### Computed density of states near the Fermi level, bulk modulus and mean nearest-neighbour distance of crystals of space group Pm-3m

For 12 crystals of space group Pm-3m, the density of states near the Fermi level, bulk modulus and mean nearest-neighbour distance were computed at the r2SCAN+rVV10 level with VASP 6.6.1. The values are given in the table.

```
crystal  DOS within 0.2 eV of the Fermi level (states/eV per atom)  bulk modulus (GPa)  mean nearest-neighbour distance (Å)
LuB6                                                          0.11              182.24                                1.807
YB6                                                           0.12              181.18                                1.820
LaB6                                                          0.12              182.06                                1.856
TiO                                                           0.82              227.47                                2.028
NbO                                                           0.33              264.61                                2.105
LaRh3B                                                        0.71              183.85                                2.302
S                                                             0.43               95.24                                2.560
Y3InO                                                         0.58               89.16                                2.575
La3InO                                                        0.57               72.57                                2.742
Se                                                            0.48               81.51                                2.803
Te                                                            0.55               57.13                                3.174
Bi                                                            0.53               54.30                                3.241
```

In general, a higher bulk modulus went together with a smaller mean nearest-neighbour distance, although not in every case. The tendency did not hold for NbO compared with LuB6: with a higher bulk modulus (264.61 GPa against 182.24 GPa), NbO had a larger mean nearest-neighbour distance, 2.105 Å against 1.807 Å. The mean nearest-neighbour distance ranged from 1.807 Å for LuB6 to 3.241 Å for Bi.